Below are the band gap, surface energy and work function for 13 films with (111) faces. All values come from r2SCAN calculations that I ran in GPAW 26.7.0.

```
crystal	crystal structure	film	band gap (eV)	surface energy (J/m²)	work function (eV)
Ba(111)	fcc	14.3 Å	0.00	0.32	2.3
YSn3(111)	Cu3Au type	8.0 Å	0.00	0.44	4.1
YIn3(111)	Cu3Au type	7.9 Å	0.00	0.79	4.0
YGa3(111)	Cu3Au type	14.6 Å	0.00	0.94	4.0
Al(111)	fcc	11.5 Å	0.00	0.94	4.2
LuGa3(111)	Cu3Au type	7.2 Å	0.00	1.08	4.1
Pd3Sn(111)	Cu3Au type	11.5 Å	0.00	1.26	4.7
TiH2(111)	fluorite	10.1 Å	0.00	1.34	4.1
InPt3(111)	Cu3Au type	9.2 Å	0.00	1.41	4.9
CoSi2(111)	fluorite	12.3 Å	0.00	1.66	5.2
Rh(111)	fcc	6.6 Å	0.00	2.16	5.0
TaRu3(111)	Cu3Au type	6.7 Å	0.00	2.52	4.8
Cr(111)	bcc	11.4 Å	0.00	3.88	4.2
```

In general, a higher surface energy goes with a larger work function in this set, with some exceptions. An example against the trend: Cr(111) has a higher surface energy than InPt3(111), 3.88 J/m² compared with 1.41 J/m², and still a smaller work function, 4.2 eV compared with 4.9 eV. The same happens with YGa3(111) and YSn3(111). Although YGa3(111) has the higher surface energy (0.94 J/m² versus 0.44 J/m²), its work function is smaller: 4.0 eV against 4.1 eV for YSn3(111).